## Band gaps across crystals that contain rubidium

The table below lists band gaps for 9 crystals that contain rubidium. These are calculated values, obtained with SCAN using VASP 6.6.1. The atomic positions and cell shapes were taken from a prior r2SCAN relaxation. The mean atomic mass in the table is not a calculated result. It follows directly from the formula.

```
crystal                mean atomic mass (u)  band gap (eV)
RbAu5 (P6/mmm)                       178.39          0.000
RbIn6Ni4 (P-6m2)                      91.74          0.000
RbAgSe (half-Heusler)                 90.77          0.680
RbAuI3 (C2/m)                        132.63          0.892
Rb3Ag3As2 (R-3m)                      91.23          1.599
RbLiSe (half-Heusler)                 57.13          2.503
CsRbAs2O4 (Pmc2_1)                    54.03          4.156
Cs3RbAs4O8 (Pm)                       56.99          4.196
RbF (rock salt)                       52.23          6.290
```

In most cases, a crystal whose mean atomic mass is higher has a band gap that is smaller. The trend does not hold everywhere. RbAuI3 has a higher mean atomic mass than RbIn6Ni4 (132.63 u vs. 91.74 u), and still its band gap (0.892 eV) is larger than that of RbIn6Ni4 (0.000 eV).